The table that follows gathers 13 crystals of space group R-3m together with their bulk modulus, elastic constant C13, density and shear modulus. The values are not measured but calculated, with PET-OMat-S as implemented in UPET 0.3.1.

| crystal | bulk modulus (GPa) | C13 (GPa) | density (g/cm³) | shear modulus (GPa) |
|---|---|---|---|---|
| Al4InN5 | 218 | 58.81 | 5.229 | 155.90 |
| Zr4HfN5 | 239 | 170.77 | 8.458 | 130.30 |
| Ta2Re3 | 280 | 191.00 | 18.861 | 129.89 |
| Ta2Mo3 | 230 | 183.02 | 12.955 | 88.58 |
| InFe2Co4Si | 181 | 126.78 | 8.327 | 67.89 |
| ZrNiSi4 | 121 | 63.20 | 4.571 | 63.01 |
| Ni3Au | 179 | 116.38 | 12.049 | 59.07 |
| Co3PtSnS2 | 100 | 76.99 | 8.753 | 48.19 |
| Y4MgScRh2 | 62 | 52.05 | 5.625 | 16.20 |
| GeBi2Te2Se2 | 49 | 39.39 | 7.434 | 15.93 |
| Na4HgSb2 | 16 | 4.80 | 3.678 | 7.78 |
| Y2AlAg5 | 76 | 64.47 | 7.568 | 7.35 |
| NaLi6Sc | 15 | 8.59 | 1.027 | 4.11 |

The highest density in the table belongs to Ta2Re3 and the lowest to NaLi6Sc. There is a tendency, though not a strict one, for the density to increase with the elastic constant C13.

A counterexample: ZrNiSi4 (elastic constant C13 63.20 GPa, density 4.571 g/cm³) and GeBi2Te2Se2 (elastic constant C13 39.39 GPa, density 7.434 g/cm³). The elastic constant C13 of ZrNiSi4 is higher, yet its density is lower. I find another exception in Zr4HfN5 and Ni3Au. With an elastic constant C13 of 170.77 GPa, Zr4HfN5 exceeds Ni3Au (116.38 GPa), but the density of Zr4HfN5, 8.458 g/cm³, is lower than the 12.049 g/cm³ found for Ni3Au.